**Work function and maximum atomic spin moment in a set of films that contain titanium**

The table below lists the work function and maximum atomic spin moment of 12 films that contain titanium, and every value in it was calculated with PBE in GPAW.

\begin{tabular}{lrrrr}
\hline
crystal & crystal structure & film & work function (eV) & max. spin moment of an atom (μB) \\
\hline
TiMnSb2(11-20) & P-3m1 & 4.0 Å & 4.953 & 3.7 \\
TiGaCo2(110) & – & 8 Å, Ga at the surface & 4.695 & 0.7 \\
Ti2W3(110) & – & 11 Å, Ti at the surface & 4.366 & 0.3 \\
Ti2Fe3Co5(110) & – & 10 Å, Ti at the surface & 4.248 & 2.8 \\
TiCo(110) & – & 8 Å, Ti at the surface & 4.099 & 0.7 \\
HfTi2NbSi4(010) & – & 10 Å, Nb at the surface & 4.094 & 0.1 \\
MgTiCu2(110) & P4/mmm & 8.8 Å & 3.966 & 0.3 \\
TiCoMo2Si2(110) & – & 8 Å, Ti at the surface & 3.823 & 0.3 \\
Ti2Mo3N5(11-20) & – & 7 Å, Ti at the surface & 3.700 & 0.2 \\
CaTiBePb2(100) & P4/nmm & 9.0 Å & 3.451 & 0.0 \\
TiNb3C2(10-10) & – & 11 Å, Ti at the surface & 3.076 & 0.4 \\
Sc2TiN3(001) & – & 14 Å, Ti at the surface & 3.070 & 0.0 \\
\hline
\end{tabular}

There is a clear trend between the work function and the maximum atomic spin moment. On the whole, the crystals with a larger work function also show a larger maximum atomic spin moment. We should not expect the rule to hold for every pair. For HfTi2NbSi4(010) and TiNb3C2(10-10), the work function values are 4.094 eV and 3.076 eV, so HfTi2NbSi4(010) has the larger one, but the maximum atomic spin moment values are 0.1 μB and 0.4 μB, and the maximum atomic spin moment of HfTi2NbSi4(010) is smaller.